For each of 7 crystals of three elements, the file records the effective electron mass and band gap as calculated with PBE+D3(BJ) using VASP. The calculations use structures previously relaxed with a different method, PBEsol.

<table>
<tr><th>crystal</th><th>structure</th><th>electron mass (mₑ)</th><th>band gap (eV)</th></tr>
<tr><td>AlGa2As3</td><td>P-4m2</td><td>0.06</td><td>0.822</td></tr>
<tr><td>Li6CdBr8</td><td>Fm-3m</td><td>0.36</td><td>3.322</td></tr>
<tr><td>Al3Sb2P</td><td>Imm2</td><td>0.37</td><td>0.861</td></tr>
<tr><td>Ca5CdO6</td><td>Cm</td><td>0.43</td><td>2.441</td></tr>
<tr><td>Si3GeO8</td><td>C2/m</td><td>0.44</td><td>3.909</td></tr>
<tr><td>KMgF3</td><td>cubic perovskite</td><td>0.52</td><td>7.274</td></tr>
<tr><td>Si2GeO6</td><td>C222</td><td>0.54</td><td>4.636</td></tr>
</table>

At 7.274 eV, the band gap of KMgF3 is the largest in the table, whereas that of AlGa2As3, at 0.822 eV, is the smallest. Sorting the table by effective electron mass shows that the band gap is mostly larger where the effective electron mass is larger, though not in every case. The trend does not hold for Al3Sb2P and Li6CdBr8. Although Al3Sb2P has the larger effective electron mass of the two (0.37 mₑ versus 0.36 mₑ), its band gap of 0.861 eV is smaller than that of Li6CdBr8 (3.322 eV).